# Computed density of states near the Fermi level and maximum atomic spin moment for films with (001) faces

The table covers 8 films with (001) faces. Their density of states near the Fermi level and maximum atomic spin moment were obtained from calculations with WC in FLEUR. Structure relaxation was done separately, with PBE, before these calculations.

```
crystal        crystal structure                     film  DOS within 0.2 eV of the Fermi level (states/eV per atom)  max. spin moment of an atom (μB)
TbN(001)               rock salt                    4.9 Å                                                      4.236                              5.93
Fe(001)                      bcc                    8.5 Å                                                      1.261                              2.95
Co(001)                      fcc                    3.5 Å                                                      1.241                              1.80
NbNi2Mo(001)                   –  11 Å, Nb at the surface                                                      1.196                              0.00
Fe2NiPt3(001)               P2/m                    6.6 Å                                                      1.134                              3.14
Ni2Cu3Au(001)                  –  13 Å, Ni at the surface                                                      1.010                              0.60
CoCu2(001)                I4/mmm                   22.5 Å                                                      0.875                              1.66
Sc2TiN3(001)                   –  14 Å, Ti at the surface                                                      0.320                              0.00
```

A larger maximum atomic spin moment mostly goes with a higher density of states near the Fermi level. CoCu2(001) and NbNi2Mo(001) do not follow this: CoCu2(001) has the larger maximum atomic spin moment (1.66 μB against 0.00 μB), but its density of states near the Fermi level is lower (0.875 states/eV per atom against 1.196 states/eV per atom).